Below are 17 crystals that contain nitrogen with their minimum direct gap and effective electron mass. The values come from calculations with vdW-DF-cx, run in SIESTA 5.4.2. All calculations start from structures relaxed with PBE. The mean atomic mass was not calculated with the other values. It is taken from the formula. These calculations do not tell whether each crystal can be made. Some of them exist only on paper.

| crystal | minimum direct gap (eV) | electron mass (mₑ) | mean atomic mass (u) |
|---|---|---|---|
| Y2ZrS2N2 (P-6m2) | 0.8 | 0.652 | 52 |
| La4Te3N2 (Pnnm) | 0.6 | 0.643 | 107 |
| Lu2ZrS2N2 (P-6m2) | 1.1 | 0.550 | 76 |
| Zr3Si3N8 (R-3m) | 1.5 | 0.496 | 34 |
| Si2GeN4 (Pm) | 3.5 | 0.451 | 26 |
| AlB5N6 (P31m) | 5.2 | 0.450 | 14 |
| ScInN2 (R-3m) | 1.4 | 0.392 | 47 |
| Hf5SnN8 (F-43m) | 0.8 | 0.361 | 80 |
| ScAlN2 (C2/m) | 1.2 | 0.344 | 25 |
| SiGe5N8 (I-4) | 2.0 | 0.237 | 36 |
| Y2Al2BN5 (R3m) | 1.7 | 0.218 | 31 |
| ZnSiN2 (R3m) | 0.7 | 0.211 | 30 |
| AlGa2N3 (Cc) | 2.4 | 0.201 | 35 |
| Ga3AlN4 (Pc) | 2.3 | 0.196 | 37 |
| AlGa5N6 (P31m) | 2.1 | 0.185 | 38 |
| Al2In2BN5 (R3m) | 0.5 | 0.163 | 36 |
| Ga3InN4 (Pc) | 1.0 | 0.105 | 48 |

At 0.652 mₑ, the effective electron mass of Y2ZrS2N2 is the largest here. The effective electron mass of Ga3InN4, 0.105 mₑ, is the smallest. In this table, the effective electron mass does not clearly track the mean atomic mass.